**Results for crystals of space group P2_1/c: band gap, mean nearest-neighbour distance, density and formation energy**

Each row below is one of 11 crystals of space group P2_1/c, with its band gap, mean nearest-neighbour distance, density and formation energy as calculated by VASP using PBEsol.

| crystal | band gap (eV) | mean nearest-neighbour distance (Å) | density (g/cm³) | formation energy (eV/atom) |
|---|---|---|---|---|
| La2MgZrO6 | 4.245 | 2.14 | 6.226 | −3.4313 |
| ZrO2 | 3.573 | 2.08 | 5.856 | −3.5698 |
| LiBeN | 2.595 | 1.77 | 1.978 | −0.9466 |
| SrGa2As2 | 0.936 | 2.61 | 5.307 | −0.6103 |
| Sn2SeS | 0.554 | 2.67 | 5.840 | −0.4683 |
| ZrS2 | 0.485 | 2.52 | 4.327 | −1.5672 |
| PbPTe3 | 0.422 | 2.59 | 6.806 | −0.0799 |
| NaSb | 0.359 | 3.04 | 4.139 | −0.3095 |
| AgSb2 | 0.242 | 2.72 | 6.770 | 0.1083 |
| ZrSe2 | 0.156 | 2.65 | 6.072 | −1.2754 |
| TcO2 | 0.000 | 1.94 | 6.921 | −1.6203 |

On the whole, mean nearest-neighbour distance and formation energy rise together here: a larger mean nearest-neighbour distance usually comes with a higher formation energy. The trend does not hold for La2MgZrO6 and LiBeN. La2MgZrO6 has a larger mean nearest-neighbour distance than LiBeN (2.14 Å and 1.77 Å). Its formation energy of −3.4313 eV/atom is still lower than the −0.9466 eV/atom of LiBeN. In the series ZrO2 2.08 Å, ZrS2 2.52 Å, ZrSe2 2.65 Å, only one element changes, moving down its group, and the mean nearest-neighbour distance rises at each step.